This table holds calculated gap between filled and empty levels and change in volume per atom for 13 rhenium-doped crystals that contain oxygen. The method is r2SCAN, the unnamed program.

| crystal | crystal structure | defect | gap between filled and empty levels (eV) | change in volume (%) |
|---|---|---|---|---|
| MgO | rock salt | Re-doped, cell of 54 atoms | 0.000 | 0.7 |
| Ta2O5 | Cmmm | Re-doped, cell of 28 atoms | 0.000 | -0.6 |
| Bi2SeO2 | I4/mmm | Re-doped, cell of 45 atoms | 0.179 | 1.5 |
| SrTiO3 | I4/mcm | Re-doped, cell of 40 atoms | 0.427 | 0.7 |
| TaNO | C2/m | Re-doped, cell of 36 atoms | 0.428 | -0.2 |
| PbTiO3 | P4mm | Re-doped, cell of 40 atoms | 0.494 | 0.1 |
| ZrO2 | P4_2/nmc | Re-doped, cell of 48 atoms | 0.556 | -1.0 |
| ScTaO4 | P2/c | Re-doped, cell of 24 atoms | 0.568 | -0.2 |
| HfO2 | P4_2/nmc | Re-doped, cell of 48 atoms | 0.589 | -0.9 |
| TaInO4 | P2/c | Re-doped, cell of 24 atoms | 0.695 | -0.2 |
| LaNbO4 | I4_1/a | Re-doped, cell of 48 atoms | 1.287 | 0.0 |
| SiO2 | P3_221 | Re-doped, cell of 27 atoms | 1.357 | 6.4 |
| LiNbO3 | R3c | Re-doped, cell of 70 atoms | 1.481 | -0.3 |

The largest change in volume per atom in the table belongs to Re-doped SiO2, 6.4 %, the smallest to Re-doped ZrO2, -1.0 %. The change in volume per atom does not follow the gap between filled and empty levels in any clear way here.